## Computed density and volume per atom for crystals that contain nitrogen

Below are density and volume per atom of 7 crystals that contain nitrogen. The values come from PBE calculations run in VASP. Atomic masses were taken from the formulas. They are not calculation output.

| crystal | structure | mean atomic mass (u) | density (g/cm³) | volume per atom (Å³) |
|---|---|---|---|---|
| Mg2Si3N | P-6m2 | 24.5 | 2.50 | 16.24 |
| AlN | I-43m | 20.5 | 2.59 | 13.14 |
| Si4BN3 | P1 | 20.6 | 2.60 | 13.20 |
| NbSiN3 | P2_1 | 32.6 | 3.52 | 15.36 |
| ZnSi2N | P-3m1 | 33.9 | 4.45 | 12.65 |
| Ti5WN6 | P-3m1 | 42.3 | 7.24 | 9.70 |
| TaN | R-3m | 97.5 | 14.99 | 10.80 |

The table shows volume per atom falling as density rises. Crystals with a higher density mostly have a smaller volume per atom. Compare NbSiN3 and AlN: density is 3.52 g/cm³ and 2.59 g/cm³, volume per atom is 15.36 Å³ and 13.14 Å³. So NbSiN3 has the higher density but the larger volume per atom. The higher density of NbSiN3 comes from heavier atoms, not tighter packing. Mean atomic mass is 32.6 u for NbSiN3 and 20.5 u for AlN. Since density is mean atomic mass divided by volume per atom, this outweighs the larger volume per atom of NbSiN3. Of all entries, Mg2Si3N shows the largest volume per atom (16.24 Å³) and Ti5WN6 the smallest (9.70 Å³).